Calculations with LDA in the unnamed code supplied the bulk moduli for the 11 crystals that contain iridium listed here. Mean atomic masses follow from the chemical formulas and are therefore not computed quantities.

| crystal | structure | bulk modulus (GPa) | mean atomic mass (u) |
|---|---|---|---|
| WIr3 | P6_3/mmc | 403 | 190.1 |
| ZrIr3 | Pm-3m | 313 | 167.0 |
| VIr3 | P6_3/mmc | 373 | 156.9 |
| ScIr3 | Pm-3m | 289 | 155.4 |
| RuIr | R-3m | 387 | 146.6 |
| NbIr | P4/mmm | 294 | 142.6 |
| YIr | CsCl type | 155 | 140.6 |
| IrGa | Pm-3m | 259 | 131.0 |
| Nb3Ir | Pm-3n | 250 | 117.7 |
| IrB | P-6m2 | 336 | 101.5 |
| Mg3Ir | P6_3/mmc | 88 | 66.3 |

As a rule, though not without exceptions, the bulk modulus rises with the mean atomic mass. The trend fails for ZrIr3 against RuIr: ZrIr3 leads in mean atomic mass (167.0 u against 146.6 u), but its bulk modulus is lower (313 GPa against 387 GPa).